### A table of mean nearest-neighbour distance and surface energy for films with (0001) faces that contain aluminium

Below are calculated values of the mean nearest-neighbour distance and surface energy for 9 films with (0001) faces that contain aluminium, obtained with PET-MAD-S 1.6 in UPET 0.3.1.

```
crystal	crystal structure	film	mean nearest-neighbour distance (Å)	surface energy (J/m²)
LaAl3(0001)	P6_3/mmc	9.2 Å	2.8511	1.13
AlCoW(0001)	P3_112	8.5 Å	2.5002	1.98
LuAl3(0001)	P6_3/mmc	9.2 Å	2.8095	1.30
YAl3(0001)	P6_3/mmc	4.6 Å	2.7945	1.29
AlInTe3(0001)	R-3	13.0 Å	2.8285	0.01
Al(0001)	hcp	7.0 Å	2.8161	0.89
AlMoSi(0001)	P3_212	6.6 Å	2.5632	2.32
Al2Cu(0001)	CdI2 type	18.7 Å	2.5764	1.03
Ti4Al3(0001)	P6_3/m	6.7 Å	2.7387	1.83
```

At one end of the range sits LaAl3(0001), whose mean nearest-neighbour distance is 2.8511 Å, and at the other end sits AlCoW(0001), with 2.5002 Å. As a rule, though not in every case, the crystals with a higher surface energy are those with a smaller mean nearest-neighbour distance. LuAl3(0001) and Al2Cu(0001) go against this tendency: with a surface energy of 1.30 J/m², LuAl3(0001) exceeds Al2Cu(0001) (1.03 J/m²) in this respect, yet its mean nearest-neighbour distance, 2.8095 Å, is larger than that of Al2Cu(0001), 2.5764 Å. The same holds for LaAl3(0001) relative to Al(0001), where the surface energy is higher for LaAl3(0001) (1.13 J/m² versus 0.89 J/m²) while the mean nearest-neighbour distance is larger for LaAl3(0001), at 2.8511 Å against 2.8161 Å.